# Films with (100) faces that contain oxygen: ionisation energy, electron affinity and band gap

For each of 15 films with (100) faces that contain oxygen, the table shows the ionisation energy, electron affinity and band gap. These are calculated values (HSE06, VASP 6.6.1). The geometries used here had been relaxed with r2SCAN first.

\begin{tabular}{lrrrrr}
\hline
crystal & crystal structure & film & ionisation energy (eV) & electron affinity (eV) & band gap (eV) \\
\hline
Sc2O3(100) & C2/m & 22.5 Å & 7.503 & 2.0 & 5.494 \\
ThSiO4(100) & I4\_1/amd & 10.7 Å & 7.934 & 2.0 & 5.903 \\
ThSO(100) & P4/nmm & 7.9 Å & 5.557 & 2.3 & 3.224 \\
Sr2Ca2BiSbO(100) & I4mm & 9.5 Å & 2.856 & 2.4 & 0.464 \\
ThSeO(100) & P4/nmm & 8.0 Å & 5.104 & 2.4 & 2.661 \\
HfSiO4(100) & P-42\_1m & 4.5 Å & 9.334 & 2.6 & 6.763 \\
ScTaO4(100) & I-4m2 & 3.9 Å & 8.401 & 2.6 & 5.809 \\
ZrO2(100) & P4\_2/mnm & 9.7 Å & 8.581 & 3.0 & 5.578 \\
MnSeO3(100) & Pnma & 9.0 Å & 6.954 & 3.3 & 3.673 \\
PbHBrO(100) & Pnma & 7.3 Å & 7.182 & 3.3 & 3.892 \\
CuBiSeO(100) & P4/nmm & 7.8 Å & 4.765 & 3.5 & 1.248 \\
TiGeO4(100) & I-4m2 & 3.7 Å & 9.261 & 4.1 & 5.179 \\
TiO2(100) & rutile & 4.6 Å & 9.031 & 4.2 & 4.839 \\
Zn2AgBO4(100) & I-42m & 11.8 Å & 7.356 & 5.2 & 2.132 \\
PbO2(100) & rutile & 7.5 Å & 8.442 & 7.1 & 1.307 \\
\hline
\end{tabular}

The band gap mostly goes up with the ionisation energy. The tendency does not hold for PbO2(100) and PbHBrO(100). With 8.442 eV, PbO2(100) has a higher ionisation energy than PbHBrO(100) (7.182 eV), while its band gap, 1.307 eV, is smaller than that of PbHBrO(100) (3.892 eV). TiGeO4(100) and ThSiO4(100) are another exception. TiGeO4(100) has the higher ionisation energy (9.261 eV against 7.934 eV), yet its band gap is smaller than that of ThSiO4(100): 5.179 eV against 5.903 eV.